For 8 films with (10-11) faces, the table gives mean nearest-neighbour distance and surface energy. The values come from MEAM calculations that I run in LAMMPS.

```
crystal       crystal structure    film  mean nearest-neighbour distance (Å)  surface energy (J/m²)
AlCo(10-11)                R-3m   4.7 Å                                2.346                  1.332
Cu(10-11)                   hcp   3.9 Å                                2.453                  1.262
Cu4Pt(10-11)               R-3m   4.5 Å                                2.461                  1.409
Ni4Pd(10-11)               R-3m   4.5 Å                                2.462                  1.828
NiPd(10-11)                R-3m   9.3 Å                                2.526                  1.493
Rh(10-11)                   hcp  12.3 Å                                2.681                  2.747
Ti(10-11)                   hcp   6.6 Å                                2.819                  2.351
Zr(10-11)                   hcp  19.7 Å                                3.132                  2.406
```

Crystals with a larger mean nearest-neighbour distance mostly have a higher surface energy as well, though not without exception. Cu(10-11) and AlCo(10-11) go against this: Cu(10-11) has the larger mean nearest-neighbour distance (2.453 Å against 2.346 Å), yet its surface energy is lower, 1.262 J/m² against 1.332 J/m². The surface energy ranges from 1.262 J/m² for Cu(10-11) up to 2.747 J/m² for Rh(10-11).